For this table I ran GPAW 26.7.0 with PBEsol on 8 sheets that contain antimony and took their band gap, electron affinity and ionisation energy from the output. All structures had been relaxed with PBE first, and I used them as they were.

```
crystal        band gap (eV)  electron affinity (eV)  ionisation energy (eV)
In2BiSbTe6             0.186                     5.2                     5.3
BiSb3Se6               0.514                     5.1                     5.6
SnBiSbSe4              0.523                     4.9                     5.4
GaGeSbSe4              0.332                     4.8                     5.2
MnBiSbSe4              0.279                     4.8                     5.1
Sc2Sb2Te3SeS2          0.739                     4.7                     5.4
Sb2Se3                 0.703                     4.6                     5.3
GeSn2Sb6Te12           0.647                     4.2                     4.8
```

I get the largest band gap for Sc2Sb2Te3SeS2 (0.739 eV) and the smallest band gap for In2BiSbTe6 (0.186 eV). I see a general trend: a larger band gap usually comes with a smaller electron affinity. Compare BiSb3Se6 with MnBiSbSe4. The band gap of BiSb3Se6 is 0.514 eV, that of MnBiSbSe4 0.279 eV, but the electron affinity of BiSb3Se6, 5.1 eV, is larger than that of MnBiSbSe4, 4.8 eV. I see this again for Sc2Sb2Te3SeS2 against GeSn2Sb6Te12. The values of 0.739 eV and 0.647 eV make Sc2Sb2Te3SeS2 the one with the larger band gap, whereas its electron affinity, at 4.7 eV, is larger than the value for GeSn2Sb6Te12, 4.2 eV. I averaged the band gap separately: 0.376 eV for the 4 crystals that contain bismuth, and 0.605 eV for the rest.